The table lists the maximum shift of a host atom and outward shift of the neighbours of 6 iron vacancies, calculated with MEAM in LAMMPS 22 Jul 2025.

```
crystal  crystal structure                                                defect  max. shift of a host atom (Å)  mean outward shift of neighbours (Å)
Fe3Co2              I4/mmm  Fe vacancy (next to 4 Co and 4 Fe), cell of 24 atoms                           0.17                                 -0.15
Fe5Co3               Im-3m           Fe vacancy (next to 8 Fe), cell of 31 atoms                           0.08                                 -0.08
Fe                     bcc                          Fe vacancy, cell of 31 atoms                           0.07                                 -0.07
FePd3           Cu3Au type                          Fe vacancy, cell of 31 atoms                           0.03                                 -0.03
FeCoNi                P3m1                          Fe vacancy, cell of 26 atoms                           0.03                                 -0.01
FePd                  R-3m                          Fe vacancy, cell of 31 atoms                           0.02                                  0.00
```

The outward shift of the neighbours mostly decreases as the maximum shift of a host atom increases.